The work function and density of states near the Fermi level shown for the following 10 films that contain tin were obtained by calculation, with PBE as the method and GPAW 26.7.0 as the code.

| crystal | crystal structure | film | work function (eV) | DOS within 0.2 eV of the Fermi level (states/eV per atom) |
|---|---|---|---|---|
| LiAuSn(10-10) | P6_3/mmc | 8.2 Å | 4.526 | 0.3 |
| Cu3Sn(0001) | P6_3/mmc | 6.5 Å | 4.510 | 0.4 |
| Hf5Ga4Sn6(0001) | – | 13 Å, Ga at the surface | 3.653 | 0.6 |
| Ge2SnPb(11-20) | P3m1 | 6.7 Å | 4.679 | 0.5 |
| Ga2GeSn(100) | – | 11 Å, Ge at the surface | 4.194 | 0.5 |
| Si3Sn3Se2O10(010) | – | 10 Å, Se at the surface | 5.200 | 0.2 |
| Sn3H(0001) | – | 12 Å, H-capped, H at the surface | 4.552 | 0.0 |
| LuAuSn(110) | half-Heusler | 9.4 Å | 3.946 | 0.5 |
| Ca2GeSn(010) | Amm2 | 7.1 Å | 3.450 | 0.7 |
| Si5SnC2(010) | Cm | 8.9 Å | 4.734 | 0.2 |

Of all entries, Sn3H(0001) shows the lowest density of states near the Fermi level, 0.0 states/eV per atom, while Ca2GeSn(010) shows the highest, 0.7 states/eV per atom. On the whole, the work function and the density of states near the Fermi level move in opposite directions: a larger work function mostly goes with a lower density of states near the Fermi level. The trend does not hold for Ge2SnPb(11-20) and LiAuSn(10-10). Although Ge2SnPb(11-20) has a larger work function (4.679 eV versus 4.526 eV), its density of states near the Fermi level is higher, at 0.5 states/eV per atom compared with 0.3 states/eV per atom. A similar work function does not mean a similar density of states near the Fermi level. For Ge2SnPb(11-20) and Si5SnC2(010), the work function is 4.679 eV and 4.734 eV, while the density of states near the Fermi level is 0.5 states/eV per atom and 0.2 states/eV per atom. The 3 crystals that contain germanium have a mean density of states near the Fermi level of 0.6 states/eV per atom, while the others have a mean of 0.3 states/eV per atom.